Point defects in crystals that contain nitrogen: defect formation energy, outward shift of the neighbours and maximum shift of a host atom

The defect formation energy, outward shift of the neighbours and maximum shift of a host atom of 10 point defects in crystals that contain nitrogen were calculated with PBE, using VASP, and are given in the table.

| crystal | crystal structure | defect | defect formation energy (eV) | mean outward shift of neighbours (Å) | max. shift of a host atom (Å) |
|---|---|---|---|---|---|
| GaIn2N3 | P3m1 | Ga vacancy (site 1 of 2), cell of 35 atoms | 6.040 | 0.52 | 0.582 |
| Si3Ge3N8 | R3 | N vacancy (next to 1 Ge and 2 Si), cell of 27 atoms | 3.861 | −0.04 | 0.302 |
| Ga3InN4 | P6_3mc | Ga vacancy, cell of 31 atoms | 6.735 | 0.23 | 0.288 |
| AlGa3In2N6 | Pm | Ga vacancy (site 2 of 3), cell of 23 atoms | 6.526 | 0.23 | 0.245 |
| Mg2SiSnN4 | I-4 | Mg vacancy (site 1 of 2), cell of 31 atoms | 5.300 | 0.20 | 0.204 |
| Sc4InN5 | C2/m | Sc vacancy (site 1 of 2), cell of 29 atoms | 8.886 | 0.16 | 0.162 |
| Sc5InN6 | Cmmm | Sc vacancy (site 3 of 3), cell of 23 atoms | 8.908 | 0.14 | 0.160 |
| Mg4Si3SnN8 | C2 | Mg vacancy (site 3 of 3), cell of 31 atoms | 5.970 | 0.09 | 0.140 |
| ScInN2 | Amm2 | Sc-on-In antisite (site 2 of 3), cell of 24 atoms | −4.614 | −0.05 | 0.075 |
| Al2Ga3InN6 | P3m1 | Al-on-Ga antisite (site 1 of 3), cell of 36 atoms | −1.828 | −0.06 | 0.058 |

On the whole, outward shift of the neighbours follows maximum shift of a host atom: the larger the maximum shift of a host atom, the larger the outward shift of the neighbours, with exceptions. Compare the N vacancy in Si3Ge3N8 and the Mg vacancy in Mg2SiSnN4. The N vacancy in Si3Ge3N8 has a larger maximum shift of a host atom (0.302 Å vs 0.204 Å), but its outward shift of the neighbours is smaller: −0.04 Å vs 0.20 Å.

The defects are neutral. Their energies are for atoms exchanged with the pure elements.